# Overview of density, elastic constant C11 and Poisson's ratio in crystals of space group P4/mmm

Each of the 10 crystals of space group P4/mmm in the table was calculated with HSE06 in the unnamed code, and the columns give the resulting density, elastic constant C11 and Poisson's ratio.

<table>
<tr><th>crystal</th><th>density (g/cm³)</th><th>C11 (GPa)</th><th>Poisson's ratio</th></tr>
<tr><td>NbCo2Rh</td><td>10.4</td><td>440.9</td><td>0.254</td></tr>
<tr><td>TiAl5Cu</td><td>3.7</td><td>160.2</td><td>0.301</td></tr>
<tr><td>TiAl5Rh</td><td>4.3</td><td>233.7</td><td>0.255</td></tr>
<tr><td>TaMo7</td><td>11.3</td><td>443.4</td><td>0.293</td></tr>
<tr><td>In4CoPd</td><td>8.4</td><td>138.2</td><td>0.328</td></tr>
<tr><td>NiPd2Sn</td><td>10.9</td><td>236.2</td><td>0.325</td></tr>
<tr><td>Al4Ni3Rh</td><td>6.6</td><td>206.5</td><td>0.340</td></tr>
<tr><td>Rh2WMo</td><td>14.0</td><td>662.7</td><td>0.268</td></tr>
<tr><td>Ta2AlRu3</td><td>13.0</td><td>367.5</td><td>0.315</td></tr>
<tr><td>La2CuPd</td><td>7.5</td><td>92.1</td><td>0.369</td></tr>
</table>

The elastic constant C11 ranges from 92.1 GPa for La2CuPd to 662.7 GPa for Rh2WMo. Most crystals with a higher elastic constant C11 also show a higher density, although the pattern is not strict.

The tendency does not hold for TiAl5Rh and In4CoPd. With 233.7 GPa against 138.2 GPa, TiAl5Rh leads in elastic constant C11, while its density of 4.3 g/cm³ is lower than the 8.4 g/cm³ of In4CoPd. Another counterexample is found in TiAl5Cu and La2CuPd. With 160.2 GPa, TiAl5Cu has a higher elastic constant C11 than La2CuPd with 92.1 GPa, while its density (3.7 g/cm³) is lower than that of La2CuPd (7.5 g/cm³).